We calculate the surface energy and work function of 11 films that contain niobium with PBEsol, using the unnamed code, and collect the results in the table below.

| crystal | crystal structure | film | surface energy (J/m²) | work function (eV) |
|---|---|---|---|---|
| NbW8(100) | I4/mmm | 19.0 Å | 4.3 | 4.43 |
| TiNbO4(100) | I-4m2 | 7.8 Å | 0.7 | 3.83 |
| TaNbSe8(110) | P422 | 8.3 Å | 0.2 | 4.05 |
| NbCd3(111) | Cu3Au type | 7.3 Å | 1.5 | 4.18 |
| TaNbC2(11-20) | R-3m | 6.3 Å | 3.5 | 4.18 |
| NbW(010) | Cmmm | 6.8 Å | 3.0 | 4.77 |
| NbW2CN2(100) | C2 | 12.1 Å | 3.4 | 3.73 |
| NbAl2Ni(100) | I-4m2 | 3.8 Å | 1.9 | 3.99 |
| TaNbP2(010) | Pc | 4.7 Å | 2.3 | 4.66 |
| TaNb4Mo5(110) | P4/mmm | 9.0 Å | 2.9 | 4.55 |
| Nb8Ru(101) | I4/mmm | 9.2 Å | 2.8 | 3.77 |

If you sort by work function, the surface energies come out with no clear pattern. NbW8(100) has the highest surface energy in the table, 4.3 J/m², and TaNbSe8(110) has the lowest, 0.2 J/m². If you average the surface energy over the 3 crystals that contain tungsten, you get 3.6 J/m². For the remaining crystals you get 2.0 J/m².